**Crystals that contain barium and their band gap, volume per atom and effective hole mass**

The following table gives the band gap, volume per atom and effective hole mass for 7 crystals that contain barium. Every entry is the result of an r2SCAN+D4 calculation performed with the unnamed code.

| crystal | structure | band gap (eV) | volume per atom (Å³) | hole mass (mₑ) |
|---|---|---|---|---|
| BaSrO4 | Cmmm | 3.07 | 15.244 | 2.6 |
| BaCaO4 | P2_1/c | 3.47 | 14.993 | 1.3 |
| K2BaSi4 | Ima2 | 1.39 | 30.228 | 1.1 |
| BaSrCu2S2F2 | P4mm | 2.02 | 17.673 | 1.0 |
| BaLi2Si4 | Ima2 | 1.14 | 23.176 | 0.4 |
| Ba2Sr2P2O | I4/mmm | 0.92 | 28.290 | 0.4 |
| Ba4Cu2Se3O3 | Cm | 0.37 | 23.431 | 0.3 |

Of the crystals in the table, BaCaO4 has the largest band gap, 3.47 eV, and Ba4Cu2Se3O3 the smallest, 0.37 eV. On the whole, crystals with a larger effective hole mass also have a larger band gap, although the rule is not without exceptions. Consider BaSrO4 and BaCaO4. The effective hole mass is 2.6 mₑ for BaSrO4 and 1.3 mₑ for BaCaO4, so BaSrO4 has the larger effective hole mass. Its band gap, however, is smaller: 3.07 eV, as against 3.47 eV.

I should add that these calculations say nothing about whether each of these crystals can actually be made. Some are known only from calculations.